Lattice parameter a, Drude plasma energy, electron–phonon coupling constant and product of resistivity and mean free path of crystals with the Heusler structure

The table covers 13 crystals with the Heusler structure. Their lattice parameter a, Drude plasma energy, electron–phonon coupling constant and product of resistivity and mean free path were not measured but calculated, using r2SCAN as implemented in the unnamed plane-wave code.

| crystal | a (Å) | Drude plasma energy (eV) | electron–phonon coupling λ | resistivity × mean free path (×10⁻¹⁶ Ω m²) |
|---|---|---|---|---|
| TaNbMo2 | 6.435 | 8.09 | 0.273 | 6.778 |
| Ta2WMo | 6.442 | 7.94 | 0.413 | 6.642 |
| AlGaNi2 | 5.737 | 7.35 | 0.356 | 7.202 |
| AlGaRu2 | 5.980 | 7.27 | 0.397 | 6.012 |
| Al2NiCu | 5.809 | 7.26 | 0.236 | 9.840 |
| Ti2RuMo | 6.211 | 7.17 | 0.493 | 6.059 |
| Al2CoCu | 5.777 | 6.29 | 0.355 | 7.889 |
| Al2CoAg | 6.014 | 6.05 | 0.514 | 8.422 |
| MgScZn2 | 6.537 | 5.68 | 0.262 | 12.516 |
| MgScAg2 | 6.711 | 5.48 | 0.334 | 10.467 |
| Ti2AlMo | 6.334 | 3.55 | 0.417 | 12.723 |
| Ti2NiMo | 6.126 | 3.54 | 0.130 | 15.446 |
| Li2TiAl | 6.172 | 3.51 | 0.474 | 14.908 |

At the two ends of the range of lattice parameter a stood MgScAg2 with 6.711 Å and AlGaNi2 with 5.737 Å. Across these crystals, the Drude plasma energy and the lattice parameter a varied without any clear relation to each other. Of the crystals in the table, 7 contain aluminium. Their mean lattice parameter a was 5.975 Å, against 6.410 Å for the others.